The following table collects the calculated defect formation energy and gap between filled and empty levels of 6 point defects in crystals that contain sulfur. The calculations were carried out in SIESTA 5.4.2 at the PBE level.

```
crystal	crystal structure	defect	defect formation energy (eV)	gap between filled and empty levels (eV)
GaTlSeS	–	Se vacancy, sheet, cell of 35 atoms	0.523	0.9
ZnHgS2	P3m1	Hg-on-Zn antisite, cell of 36 atoms	0.750	0.6
ZnS	wurtzite	Li interstitial, cell of 37 atoms	1.046	0.0
HfSn3S8	R-3m	S vacancy (next to 3 Sn), cell of 23 atoms	1.056	0.4
KSbS2	C2/c	Sb vacancy, cell of 31 atoms	2.558	0.0
Cr4AlCuS8	F-43m	Cr vacancy, cell of 27 atoms	3.315	0.0
```

Crystals with a larger gap between filled and empty levels tend to have a lower defect formation energy. A counterexample is provided by the S vacancy in HfSn3S8 and the Li interstitial in ZnS. The gap between filled and empty levels is 0.4 eV for the S vacancy in HfSn3S8 and 0.0 eV for the Li interstitial in ZnS, so that of the S vacancy in HfSn3S8 is larger. The defect formation energy is 1.056 eV for the S vacancy in HfSn3S8 and 1.046 eV for the Li interstitial in ZnS, so that of the S vacancy in HfSn3S8 is higher.

The defect energies are for neutral defects, with atoms exchanged with the pure elements.